11 crystals with the spinel structure are listed below with their lattice parameter a and elastic constant C11. All values were calculated with PBEsol in Quantum ESPRESSO.

| crystal | a (Å) | C11 (GPa) |
|---|---|---|
| ZnAl2O4 | 8.0983 | 291.5 |
| MgRh2O4 | 8.5358 | 236.7 |
| Sc2CdO4 | 8.9586 | 203.8 |
| ZnAl2S4 | 9.9730 | 130.9 |
| MgAl2S4 | 10.1534 | 109.0 |
| Li2MoO4 | 8.3901 | 106.1 |
| Ga2CdS4 | 10.3580 | 97.4 |
| Ag2WO4 | 9.2732 | 95.3 |
| Y2MgS4 | 11.0455 | 88.0 |
| CaCo2Se4 | 10.5079 | 87.5 |
| MgAl2Se4 | 10.7321 | 86.9 |

Range of the elastic constant C11: from 86.9 GPa for MgAl2Se4 to 291.5 GPa for ZnAl2O4. Where the lattice parameter a is larger, the elastic constant C11 is usually lower. Compare Sc2CdO4 and Li2MoO4: lattice parameter an 8.9586 Å against 8.3901 Å, elastic constant C11 203.8 GPa against 106.1 GPa. Despite the larger lattice parameter a, Sc2CdO4 has the higher elastic constant C11. MgAl2S4 and Ag2WO4 also go against the tendency. The lattice parameter a of MgAl2S4 is larger (10.1534 Å vs. 9.2732 Å), but its elastic constant C11 (109.0 GPa) is higher than that of Ag2WO4 (95.3 GPa).